Listed are 8 crystals of space group P4/mmm with their basal-plane thermal expansion coefficient at 300 K, heat capacity at 300 K and Debye temperature, as calculated by PBEsol in Quantum ESPRESSO 7.5.

```
crystal  basal-plane thermal expansion coefficient at 300 K (×10⁻⁶/K)  isobaric heat capacity at 300 K (J/(K·mol of atoms))  elastic Debye temperature (K)
GaAlN2                                                           8.92                                                  18.6                         890.31
ZrHf3N4                                                          6.33                                                  20.0                         543.01
IrRu                                                             6.04                                                  24.6                         514.99
Zr2CN                                                            5.85                                                  19.4                         721.89
ZrTaC2                                                           5.74                                                  18.9                         651.14
TaNbMo2                                                          5.58                                                  23.9                         367.28
ZrHfC2                                                           5.42                                                  18.9                         610.49
TaMo3                                                            4.59                                                  23.7                         408.86
```

At the ends of the range of the Debye temperature stand GaAlN2 (890.31 K) and TaNbMo2 (367.28 K). Crystals with a higher heat capacity at 300 K tend to have a lower Debye temperature, though not without exceptions. One departure from this is found for Zr2CN compared with ZrHfC2. The heat capacity at 300 K is higher for Zr2CN (19.4 J/(K·mol of atoms) against 18.9 J/(K·mol of atoms)), but the Debye temperature is higher (721.89 K against 610.49 K). Averaged over the 3 crystals that contain nitrogen, the Debye temperature is 718.40 K. For the remaining crystals the average is 510.55 K.